With PBE in FLEUR, we calculate the maximum atomic spin moment and density of states near the Fermi level of 10 crystals of space group Cmmm that contain platinum and list them below. The structures come from an earlier relaxation with PBEsol. The column of mean atomic mass needs no calculation. We read it off the formula.

```
crystal,max. spin moment of an atom (μB),mean atomic mass (u),DOS within 0.2 eV of the Fermi level (states/eV per atom)
Fe2NiPt,2.727,91,0.6
Fe7Pt,2.653,73,0.7
Fe2Ni5Pt,2.925,75,0.8
Fe2CoPt,2.671,91,0.9
Fe4Co5Pt,2.630,71,0.9
Mn2Ni5Pt,3.148,75,1.0
Co2NiPt3,1.892,127,1.1
Co2Ni5Pt,1.757,76,1.4
Ni3Pt,0.789,93,1.5
Ni5Pd2Pt,0.787,88,1.5
```

On the whole, the crystals with the higher density of states near the Fermi level have the smaller maximum atomic spin moment. The tendency fails for Mn2Ni5Pt against Fe7Pt: the density of states near the Fermi level of Mn2Ni5Pt is higher (1.0 states/eV per atom versus 0.7 states/eV per atom), and still its maximum atomic spin moment is larger (3.148 μB versus 2.653 μB). Mn2Ni5Pt has the largest maximum atomic spin moment in the table, 3.148 μB, and Ni5Pd2Pt has the smallest maximum atomic spin moment, 0.787 μB. On average, the maximum atomic spin moment is 2.721 μB for the 5 crystals that contain iron and 1.675 μB for the others.